Here are 7 point defects in crystals that contain iridium with their density of states near the Fermi level and change in volume per atom. The values come from PBEsol calculations run in VASP 6.6.1.

\begin{tabular}{lrrrr}
\hline
crystal & crystal structure & defect & DOS within 0.4 eV of the Fermi level (states/eV per atom) & change in volume (\%) \\
\hline
PdIr5 & P-3m1 & 25\% Pt & 1.019 & 0.110 \\
PdIrGe & P4/nmm & Al-doped, cell of 24 atoms & 0.719 & -0.142 \\
SrIr2 & I4\_1/amd & 12.5\% La, −1\% biaxial strain in the (001) plane & 0.891 & 0.103 \\
Cr3Ir & Pm-3n & 12.5\% Ru & 1.353 & -0.170 \\
IrO2 & Pa-3 & 12.5\% F & 0.572 & 2.033 \\
IrMo3 & Pm-3n & Co-doped, cell of 32 atoms & 1.080 & -0.756 \\
IrWO4 & P-42\_1m & 25\% Nb & 0.407 & 0.661 \\
\hline
\end{tabular}

As a rule, a larger change in volume per atom goes along with a lower density of states near the Fermi level in this table, though it doesn't hold for every pair. One exception is PdIr5 with 25% Pt compared with Al-doped PdIrGe: the change in volume per atom of PdIr5 with 25% Pt is larger (0.110 % against -0.142 %), but its density of states near the Fermi level is higher, at 1.019 states/eV per atom against 0.719 states/eV per atom. The change in volume per atom ranges from -0.756 % for Co-doped IrMo3 up to 2.033 % for IrO2 with 12.5% F.